This data set lists the density of states near the Fermi level and defect formation energy of 12 point defects in crystals that contain tungsten, all calculated with PBEsol in VASP.

```
crystal    crystal structure                                                     defect  DOS within 0.4 eV of the Fermi level (states/eV per atom)  defect formation energy (eV)
WSiGe                   Cmcm                                W vacancy, cell of 35 atoms                                                      0.166                          2.17
W7Mo                   P-4m2                               Mo vacancy, cell of 31 atoms                                                      0.530                          3.81
TiWO4                P-42_1m                         Ti-on-W antisite, cell of 24 atoms                                                      0.431                         −3.66
Ta2WMoN4                P3m1                        Ta-on-Mo antisite, cell of 32 atoms                                                      0.279                         −1.27
WP                    I4_1md                                P vacancy, cell of 35 atoms                                                      0.499                          1.44
WMo3N4                 P-6m2                           N interstitial, cell of 33 atoms                                                      0.359                          3.05
TaWMoN3               Pmn2_1                               Mo vacancy, cell of 23 atoms                                                      0.261                         −0.63
W4Si5Ge3                  Cm          Si-on-Ge antisite (site 1 of 3), cell of 36 atoms                                                      0.175                         −0.67
WMoAsP3                   Cm                               Mo vacancy, cell of 35 atoms                                                      0.251                          3.29
RuW                  WC type                         W-on-Ru antisite, cell of 36 atoms                                                      0.914                          0.84
FeCo2WSb2               Pmma  Co vacancy (next to 2 Fe, 5 Sb and 4 W), cell of 23 atoms                                                      1.052                         −0.12
Nb2W2AsP3               Fmm2                                W vacancy, cell of 23 atoms                                                      0.328                          1.56
```

There is no clear connection between the defect formation energy and the density of states near the Fermi level among these crystals. The Co vacancy in FeCo2WSb2 has the highest density of states near the Fermi level in this set, 1.052 states/eV per atom, while the W vacancy in WSiGe has the lowest, 0.166 states/eV per atom.

The energies listed are for neutral defects. Atoms added or removed are exchanged with the pure elements.